Each row below is one of 7 crystals that contain titanium, with its density and effective electron mass as calculated by VASP 6.6.1 using PBEsol.

| crystal | density (g/cm³) | electron mass (mₑ) |
|---|---|---|
| TiCoP (half-Heusler) | 5.848 | 0.575 |
| Ba3Zr2TiO9 (P4/mmm) | 6.232 | 0.692 |
| Ti2NiPtSn2 (R3m) | 8.937 | 1.378 |
| Y2Ti2O7 (Fd-3m) | 5.043 | 0.839 |
| Ba3ZrTi2O9 (P4/mmm) | 6.149 | 0.621 |
| Li4Ti2SiGeO10 (P-4m2) | 3.406 | 2.165 |
| KLaHfTiO6 (F-43m) | 6.572 | 0.601 |

Of all entries, Li4Ti2SiGeO10 has the lowest density and Ti2NiPtSn2 the highest, at 3.406 g/cm³ and 8.937 g/cm³ respectively. We see no clear connection between effective electron mass and density across these crystals. Whether every crystal here can be made is beyond what these calculations show. Some exist only as computed structures.